The table below lists the mean nearest-neighbour distance and Poisson's ratio of 17 crystals that contain thallium, calculated with PBEsol in VASP 6.6.1.

```
crystal            structure  mean nearest-neighbour distance (Å)  Poisson's ratio
NbTlPt          half-Heusler                                 2.71            0.349
TlCd                  P4/mmm                                 3.27            0.439
TlI                rock salt                                 3.44            0.321
ScTlSe2                 R-3m                                 2.83            0.257
TlBiTeSe                C2/m                                 3.06            0.265
TlSiP                    R3m                                 2.44            0.271
LaTlS2                  R-3m                                 2.96            0.285
Zr3Tl                  Pm-3n                                 2.87            0.278
Li2TlCd                F-43m                                 2.92            0.290
Na4TlBrCl4              R-3m                                 2.87            0.278
AlGaTl2Se4             I-42m                                 2.62            0.285
Tl2CuAgTe4               I-4                                 2.66            0.350
GaTlSe2               I4/mcm                                 2.63            0.287
LaTl3             Cu3Au type                                 3.39            0.304
TlCuSe2                P-4m2                                 2.47            0.351
ZnTlF3      cubic perovskite                                 2.23            0.333
Tl2Te5                  I4/m                                 2.92            0.258
```

Reading down the Poisson's ratio column, the highest value is that of TlCd, 0.439, and the lowest value is that of ScTlSe2, 0.257. Plotting the Poisson's ratio against the mean nearest-neighbour distance for these entries gives no recognizable trend. Compare TlSiP and TlCuSe2. Their mean nearest-neighbour distances are close (2.44 Å and 2.47 Å), while their Poisson's ratios are not (0.271 and 0.351).